What follows is a table of band gaps for 12 crystals of three elements, computed with VASP 6.6.1 at the HSE06 level. The calculations start from crystal structures that had previously been relaxed with PBEsol. Unlike the other columns, the mean atomic mass is not calculated in these runs. It is derived from the formula alone.

| crystal | band gap (eV) | mean atomic mass (u) |
|---|---|---|
| ZnSiO3 (R-3) | 5.90 | 28.29 |
| MgCoF4 (Cmmm) | 5.01 | 26.54 |
| CsPbF3 (cubic perovskite) | 3.76 | 79.42 |
| LiSrH3 (cubic perovskite) | 2.77 | 19.52 |
| AlGa5P6 (P3m1) | 2.19 | 46.79 |
| KMgSb (P4/nmm) | 1.97 | 61.72 |
| CdGeP2 (I-42d) | 1.79 | 61.75 |
| BaLiP (P-62m) | 1.40 | 58.41 |
| Ga2InAs3 (P3m1) | 0.70 | 79.84 |
| LiInSi (half-Heusler) | 0.53 | 49.95 |
| HfWS4 (P-4m2) | 0.00 | 81.76 |
| HfAlPd2 (P6_3/mmc) | 0.00 | 104.58 |

A larger band gap mostly goes together with a lower mean atomic mass in this set, with some exceptions. An example that runs the other way is CsPbF3, whose band gap of 3.76 eV is larger than the 0.53 eV of LiInSi, while its mean atomic mass, 79.42 u, is higher than the 49.95 u found for LiInSi. The same kind of departure appears when ZnSiO3 is compared with LiSrH3. The band gap of ZnSiO3 is larger, at 5.90 eV versus 2.77 eV, while its mean atomic mass is higher, at 28.29 u versus 19.52 u.